Listed below are the elastic constant C33 and bulk modulus of 12 crystals that contain gallium, as calculated with PET-OMat-S in UPET.

```
crystal              C33 (GPa)  bulk modulus (GPa)
Sc3Al3Ga2Pt (P-62m)      168.6               97.34
AlGa2In2N5 (I-4m2)       215.8              148.77
VGaCu2Se4 (I-4)           80.1               61.74
Ta2Ga3 (P4/m)            220.2              135.83
Ga2NiTe4 (P-42m)          39.3               30.63
Ga5As4P (I-4)            100.3               62.96
YScGaN3 (P3m1)           343.4              174.14
LuGa2Ni2 (I4/mmm)        157.2              111.40
GaMo2C (R3m)             304.6              183.11
GaAuTe2 (R3m)             66.4               41.46
BaZn2Ga2 (P4/nmm)         69.3               42.90
Ga3Ni9C (P4/mmm)         221.9              181.91
```

On the whole, a higher elastic constant C33 tends to come with a higher bulk modulus. This does not hold for Sc3Al3Ga2Pt and LuGa2Ni2. The elastic constant C33 of Sc3Al3Ga2Pt is higher (168.6 GPa against 157.2 GPa), but its bulk modulus of 97.34 GPa is lower than the 111.40 GPa of LuGa2Ni2. YScGaN3 has the highest elastic constant C33 of all entries (343.4 GPa), while Ga2NiTe4 has the lowest (39.3 GPa).